Below are 12 sheets that contain sulfur with their electron affinity and ionisation energy. All values come from PBE0@PBE calculations run in GPAW. The crystal structures were relaxed beforehand with rev-vdW-DF2.

| crystal | form | electron affinity (eV) | ionisation energy (eV) |
|---|---|---|---|
| Sn2SeS | 2 layers | 3.16 | 4.83 |
| GeSnSeS | 2 layers | 3.31 | 5.21 |
| Ge2SeS | 2 layers | 3.03 | 5.34 |
| W2SeS3 | 4 layers | 3.19 | 5.37 |
| GeSnS2 | single layer | 3.33 | 5.39 |
| GeS | 3 layers | 2.98 | 5.58 |
| WS2 | 2 layers | 3.30 | 5.95 |
| MoS2 | 2 layers | 3.54 | 6.08 |
| WMoS4 | single layer | 3.39 | 6.39 |
| SnPS3 | 2 layers | 3.54 | 6.41 |
| ZrSeS | 2 layers | 4.46 | 6.64 |
| PtSnS4 | 3 layers | 4.61 | 6.98 |

PtSnS4 has the largest electron affinity, at 4.61 eV. GeS has the smallest, at 2.98 eV. Crystals with a higher ionisation energy mostly have a larger electron affinity as well. GeS and GeSnSeS break the pattern. GeS has the higher ionisation energy, 5.58 eV to 5.21 eV, but its electron affinity is smaller, 2.98 eV to 3.31 eV. A further case is WS2 against GeSnS2: ionisation energy of 5.95 eV for WS2 and 5.39 eV for GeSnS2, so WS2 has the higher ionisation energy, whereas the electron affinity of WS2 is smaller (3.30 eV against 3.33 eV).